Calculated density and mean nearest-neighbour distance of crystals of four elements

Below you will find 12 crystals of four elements, together with their density and mean nearest-neighbour distance. These numbers were calculated using the unnamed code and r2SCAN+SOC. Bear in mind that the mean atomic mass needs no calculation of this kind, since it comes straight from the formula.

```
crystal,structure,density (g/cm³),mean nearest-neighbour distance (Å),mean atomic mass (u)
KAgPdBr4,Pmmm,4.55,2.68,81.9
SrSc2NbO6,R32,4.77,2.01,36.6
ScGa2BN4,P3m1,4.82,1.82,31.4
ZnPbSeS,R3m,5.62,2.52,95.9
In2AgBiSe2,I-4m2,6.19,2.70,117.4
In2CuBiSe2,I-4m2,6.32,2.61,110.0
SrBiBrO2,Cmcm,6.38,2.49,81.7
SrBiIO2,Cmcm,6.48,2.54,91.1
Zr4Ti4ZnAg3,I4mm,6.92,2.84,78.8
V3WSi2C2,P3m1,7.44,2.17,52.1
Ti2SnPb3O9,Cm,8.29,2.01,65.3
TaMoSi2Ge2,I4_1md,8.98,2.67,79.7
```

Of the crystals in the table, Zr4Ti4ZnAg3 has the largest mean nearest-neighbour distance, at 2.84 Å, and ScGa2BN4 has the smallest, at 1.82 Å. There is a tendency here: the larger the mean nearest-neighbour distance, the higher the mean atomic mass. It does not hold for every pair.

Not every pair follows this. The mean atomic mass of Zr4Ti4ZnAg3 (78.8 u) is lower than that of ZnPbSeS (95.9 u), even though Zr4Ti4ZnAg3 has a larger mean nearest-neighbour distance, 2.84 Å against 2.52 Å. Two crystals can share nearly the same mean nearest-neighbour distance and still differ in mean atomic mass: KAgPdBr4 has 2.68 Å and 81.9 u, while In2AgBiSe2 has 2.70 Å and 117.4 u.